The 9 crystals of three elements in the table below are compared by their density of states near the Fermi level and Fermi velocity, which were computed with SIESTA 5.4.2 at the vdW-DF2 level. These calculations start from crystal structures which had been relaxed with PBE beforehand.

| crystal | DOS within 0.2 eV of the Fermi level (states/eV per atom) | mean Fermi velocity (×10⁵ m/s) |
|---|---|---|
| VRuSi (half-Heusler) | 1.50 | 2.284 |
| VNiSi (half-Heusler) | 1.32 | 1.225 |
| VPtSi (half-Heusler) | 0.80 | 1.567 |
| TaAl2Ni (I-4m2) | 0.79 | 3.203 |
| Mn2CdNi (P4/mmm) | 0.77 | 3.542 |
| Mn2NiAu (P4/mmm) | 0.69 | 4.156 |
| Mn2NiAg (P4/mmm) | 0.66 | 3.539 |
| Ti2CN (R-3m) | 0.35 | 5.656 |
| HfTaN2 (P-6m2) | 0.34 | 4.687 |

Of all the crystals in the table, Ti2CN has the highest Fermi velocity at 5.656 ×10⁵ m/s, while VNiSi has the lowest Fermi velocity at 1.225 ×10⁵ m/s. In most cases, the crystals with a higher Fermi velocity are the ones whose density of states near the Fermi level is lower, so the two properties tend to change in opposite directions. VRuSi does not follow this trend, however: its Fermi velocity is higher than that of VNiSi (2.284 ×10⁵ m/s against 1.225 ×10⁵ m/s), yet its density of states near the Fermi level, 1.50 states/eV per atom, is higher than the 1.32 states/eV per atom of VNiSi.